**Mean nearest-neighbour distance, density and formation energy of crystals of two elements**

I ran SevenNet-l3i5 calculations in SevenNet for 10 crystals of two elements, and the table gives the resulting mean nearest-neighbour distance, density and formation energy. The mean atomic mass did not need a calculation and simply followed from the chemical formula.

```
crystal           mean nearest-neighbour distance (Å)  density (g/cm³)  mean atomic mass (u)  formation energy (eV/atom)
LaSb (rock salt)                                3.273             6.17                   130                      -1.293
Sr3As4 (Fdd2)                                   2.796             4.56                    80                      -0.957
YNi5 (P6/mmm)                                   2.491             7.79                    64                      -0.342
TaGe2 (P6_222)                                  2.683            10.99                   109                      -0.230
Fe3N (P6_322)                                   1.905             7.43                    45                      -0.166
FeNi3 (I4/mmm)                                  2.489             8.79                    58                      -0.084
Co3N (P6_322)                                   1.867             8.01                    48                       0.014
GaHg2 (P-62m)                                   3.024            10.47                   157                       0.066
SiGe (Iba2)                                     2.394             4.17                    50                       0.155
Si5C (P3m1)                                     2.122             2.52                    25                       0.218
```

There was a general tendency for a higher mean atomic mass to go with a larger mean nearest-neighbour distance. Co3N and Si5C did not fit this. The mean atomic mass of Co3N was higher (48 u against 25 u), but its mean nearest-neighbour distance was smaller, 1.867 Å against 2.122 Å. In terms of mean nearest-neighbour distance, LaSb was at the top with 3.273 Å and Co3N at the bottom with 1.867 Å.